Films that contain rubidium: ionisation energy, minimum direct gap, surface energy and electron affinity

GPAW was used with r2SCAN for all entries. The table holds ionisation energy, minimum direct gap, surface energy and electron affinity. It covers 14 films that contain rubidium.

| crystal | crystal structure | film | ionisation energy (eV) | minimum direct gap (eV) | surface energy (J/m²) | electron affinity (eV) |
|---|---|---|---|---|---|---|
| RbNaF2(110) | P4/mmm | 10.6 Å | 5.806 | 5.29 | 0.019 | 0.516 |
| Rb2SnBr6(111) | Fm-3m | 12.3 Å | 6.647 | 1.93 | 0.074 | 4.720 |
| Rb2SnCl6(111) | Fm-3m | 17.5 Å | 7.213 | 3.18 | 0.082 | 4.030 |
| RbKIBr(110) | P4/mmm | 13.8 Å | 6.032 | 4.74 | 0.112 | 1.294 |
| RbAuI3(100) | C2/m | 11.7 Å | 5.380 | 0.97 | 0.127 | 4.494 |
| RbCl(001) | rock salt | 13.4 Å | 6.310 | 5.48 | 0.128 | 0.827 |
| Rb2CO3(10-11) | P6_3/mcm | 4.1 Å | 3.687 | 3.35 | 0.140 | 0.346 |
| Rb2ICl(110) | P4/mmm | 14.6 Å | 5.382 | 4.34 | 0.144 | 1.173 |
| RbBrO3(11-20) | R3m | 9.2 Å | 6.919 | 4.69 | 0.221 | 2.229 |
| RbBSe3(001) | P2_1/c | 5.9 Å | 4.851 | 1.90 | 0.225 | 2.982 |
| RbO(010) | Immm | 11.9 Å | 2.696 | 1.69 | 0.305 | 1.009 |
| RbInTe2(101) | I4/mcm | 8.5 Å | 4.857 | 1.87 | 0.323 | 3.123 |
| Rb2PtC2(11-20) | P-3m1 | 8.2 Å | 2.332 | 0.65 | 0.400 | 1.680 |
| RbYS2(11-20) | R-3m | 6.1 Å | 4.263 | 2.18 | 0.766 | 2.114 |

RbYS2(11-20) has the highest surface energy in the table, at 0.766 J/m². RbNaF2(110) has the lowest, at 0.019 J/m². There is an inverse trend here. Where the ionisation energy is higher, the surface energy is mostly lower. RbBrO3(11-20) and RbNaF2(110) break this trend. RbBrO3(11-20) has the higher ionisation energy of the two, 6.919 eV against 5.806 eV. Yet its surface energy is higher: 0.221 J/m² against 0.019 J/m².